# Calculated band gaps of crystals of space group Pnnm

Calculated values (r2SCAN, VASP) of the band gaps are tabulated for 6 crystals of space group Pnnm. Prior to these calculations, all structures had been relaxed with PBE. The mean atomic mass requires no calculation beyond the formula.

| crystal | mean atomic mass (u) | band gap (eV) |
|---|---|---|
| CoSb2 | 100.8 | 0.00 |
| FeSb2 | 99.8 | 0.00 |
| FeAs2 | 68.6 | 0.50 |
| Nb2CN | 53.0 | 0.00 |
| FeP2 | 39.3 | 0.67 |
| AlH3 | 7.5 | 3.72 |

FeP2 0.67 eV, FeAs2 0.50 eV, FeSb2 0.00 eV: one element moves down its group of the periodic table, and the band gap decreases each time. The mean atomic mass and the band gap tend to move in opposite directions. Against the tendency, the band gap of FeAs2 is larger than that of Nb2CN (0.50 eV against 0.00 eV), although FeAs2 has the higher mean atomic mass (68.6 u against 53.0 u).